## Films that contain cobalt, calculated work function and mean nearest-neighbour distance

The table below lists the work function and mean nearest-neighbour distance of 10 films that contain cobalt, calculated with LDA in SIESTA.

```
crystal        crystal structure                     film  work function (eV)  mean nearest-neighbour distance (Å)
Fe4Co(001)                I4/mmm                    7.0 Å                 3.8                                 2.38
CoAg(001)                      –   8 Å, Co at the surface                 4.3                                 2.59
Co2SiGe(001)                P2_1                    9.0 Å                 4.6                                 2.26
Co3TeSe3(001)                  –  11 Å, Te at the surface                 4.8                                 2.31
FeCoSi4(110)                   –   8 Å, Co at the surface                 4.9                                 2.27
CoNiSi2(010)              Pmn2_1                   10.4 Å                 5.0                                 2.25
Co3Se4(001)                 C2/m                    5.3 Å                 5.2                                 2.20
Co3Se3S(001)                   –   11 Å, S at the surface                 5.3                                 2.21
CoNiPd2(110)                Pmmm                    8.5 Å                 5.3                                 2.46
Co3Pd2(0001)                   –  10 Å, Pd at the surface                 5.4                                 2.42
```

Sorting the crystals by mean nearest-neighbour distance did not bring the work function into any clear order. The largest work function in the table was found for Co3Pd2(0001), at 5.4 eV. The smallest work function was that of Fe4Co(001), at 3.8 eV.